## A table of lattice parameter a, density, transverse speed of sound and elastic constant C13 for crystals of space group P6/mmm that contain gallium

In this example we look at 7 crystals of space group P6/mmm that contain gallium. For each of them the table gives the lattice parameter a, density, transverse speed of sound and elastic constant C13, all calculated with PET-OMAD-S using UPET 0.3.1.

| crystal | a (Å) | density (g/cm³) | transverse speed of sound (km/s) | C13 (GPa) |
|---|---|---|---|---|
| SrGa2Au3 | 5.83 | 11.33 | 1.6 | 74 |
| SrGa2Ag3 | 5.73 | 7.59 | 1.9 | 52 |
| SrGa2Pt3 | 5.61 | 12.47 | 2.3 | 92 |
| SrGa2 | 4.29 | 5.02 | 2.3 | 23 |
| LaGa2 | 4.27 | 6.70 | 2.4 | 45 |
| SrGa2Ir3 | 5.56 | 12.81 | 2.5 | 128 |
| YGa2 | 4.15 | 6.26 | 2.9 | 33 |

If we sort the table by elastic constant C13, SrGa2Ir3 comes out on top with 128 GPa, and SrGa2 sits at the bottom with 23 GPa. The order of the crystals by density and their order by elastic constant C13 match exactly, from the first entry to the last.